Below are 12 films with (110) faces. For each one the table gives the density of states near the Fermi level, work function and mean nearest-neighbour distance, as calculated with optB88-vdW in CP2K.

| crystal | crystal structure | film | DOS within 0.2 eV of the Fermi level (states/eV per atom) | work function (eV) | mean nearest-neighbour distance (Å) |
|---|---|---|---|---|---|
| Sc2InS3(110) | – | 11 Å, In at the surface | 0.35 | 3.64 | 2.587 |
| PtW(110) | P4/mmm | 11.6 Å | 0.88 | 4.94 | 2.666 |
| LuSc2S3(110) | – | 11 Å, Lu at the surface | 0.59 | 3.27 | 2.574 |
| NaBi(110) | P4/mmm | 4.9 Å | 0.35 | 3.36 | 3.235 |
| TiMoN(110) | I4_1md | 4.4 Å | 0.97 | 3.87 | 1.972 |
| LaSc2S3(110) | – | 11 Å, La at the surface | 0.72 | 2.86 | 2.588 |
| ScS(110) | – | 11 Å, Sc at the surface | 0.51 | 3.20 | 2.534 |
| AgPd2(110) | – | 8 Å, Ag at the surface | 1.26 | 4.72 | 2.788 |
| CuPd2(110) | – | 8 Å, Cu at the surface | 1.38 | 5.03 | 2.599 |
| Pd(110) | – | 8 Å, Pd at the surface | 2.41 | 4.95 | 2.733 |
| TaC(110) | rock salt | 9.5 Å | 0.38 | 4.35 | 2.167 |
| Pd2Pt(110) | – | 8 Å, Pt at the surface | 2.33 | 5.64 | 2.713 |

- Splitting the table, the 4 entries that contain palladium come out at a mean density of states near the Fermi level of 1.84 states/eV per atom, compared with 0.59 states/eV per atom for the remainder.
- In most cases, the crystals with a higher density of states near the Fermi level also show a larger work function.
- Exceptions exist. For LaSc2S3(110), the density of states near the Fermi level is 0.72 states/eV per atom and the work function 2.86 eV, for Sc2InS3(110) they are 0.35 states/eV per atom and 3.64 eV, so the density of states near the Fermi level of LaSc2S3(110) is higher while its work function is smaller.